**Crystals that contain silicon: elastic constant C13, mean nearest-neighbour distance and transverse speed of sound**

For this table I ran UPET with PET-OMat-S on 12 crystals that contain silicon and took their elastic constant C13, mean nearest-neighbour distance and transverse speed of sound from the output.

| crystal | structure | C13 (GPa) | mean nearest-neighbour distance (Å) | transverse speed of sound (km/s) |
|---|---|---|---|---|
| Ru3MoSi4 | P-6m2 | 189.9 | 2.48 | 3.567 |
| Ti3Ir3Si2Ge | P-62m | 149.0 | 2.51 | 2.789 |
| AlFe2Si | Heusler | 144.4 | 2.43 | 4.246 |
| Ta2CoNiSi2 | R3m | 136.3 | 2.43 | 3.045 |
| FeCo3Si3Ge | R3 | 124.8 | 2.32 | 3.810 |
| Zr5SiN8 | R-3m | 114.2 | 2.06 | 3.732 |
| Ni7Si2Ge2 | P3m1 | 101.6 | 2.33 | 2.315 |
| TaSi5C6 | P31m | 97.7 | 1.91 | 5.185 |
| LaFe3Si2 | P6/mmm | 92.3 | 2.49 | 2.916 |
| VSi3C4 | P3m1 | 84.7 | 1.90 | 5.764 |
| LaCu2Si | R-3m | 57.5 | 2.59 | 2.367 |
| Si13Ge | R3m | 37.0 | 2.37 | 4.834 |

As far as I can tell, knowing the mean nearest-neighbour distance of a crystal in this set tells you little about its elastic constant C13. The elastic constant C13 ranges from 37.0 GPa for Si13Ge up to 189.9 GPa for Ru3MoSi4. Although Ru3MoSi4 and LaFe3Si2 are about level in mean nearest-neighbour distance, at 2.48 Å and 2.49 Å, they are well apart in elastic constant C13, at 189.9 GPa and 92.3 GPa.